Calculated bulk modulus, shear modulus, minimum direct gap and density of crystals of space group Cm

The following table gives calculated bulk modulus, shear modulus, minimum direct gap and density for 9 crystals of space group Cm. The calculations used PBEsol as implemented in the unnamed plane-wave code.

```
crystal       bulk modulus (GPa)  shear modulus (GPa)  minimum direct gap (eV)  density (g/cm³)
Al3Ga2InN6                183.80                   99                      2.0             5.03
AlGa4InAs2P4               76.44                   44                      1.2             4.42
Mg2Zn3CdO6                127.21                   36                      1.1             5.04
Al3SbAsP                   69.18                   37                      0.8             3.58
Al2BSb2As                  71.66                   42                      0.8             4.61
ZnCd3HgS5                  63.68                   20                      0.7             5.37
Zn2CdTe2S                  53.02                   22                      0.7             5.54
Al2GaIn3N6                159.26                   73                      0.6             5.85
ZnCd2Hg2S5                 63.71                   19                      0.4             5.96
```

- Of all entries, the highest density belongs to ZnCd2Hg2S5 (5.96 g/cm³) and the lowest density to Al3SbAsP (3.58 g/cm³).
- In most pairs of crystals, the one whose minimum direct gap is larger has the lower density.
- Al3Ga2InN6 has a larger minimum direct gap than Al3SbAsP (2.0 eV against 0.8 eV), yet its density is higher, at 5.03 g/cm³ against 3.58 g/cm³.
- The mean density is 4.20 g/cm³ for the 3 crystals that contain arsenic and 5.46 g/cm³ for all other crystals in the table.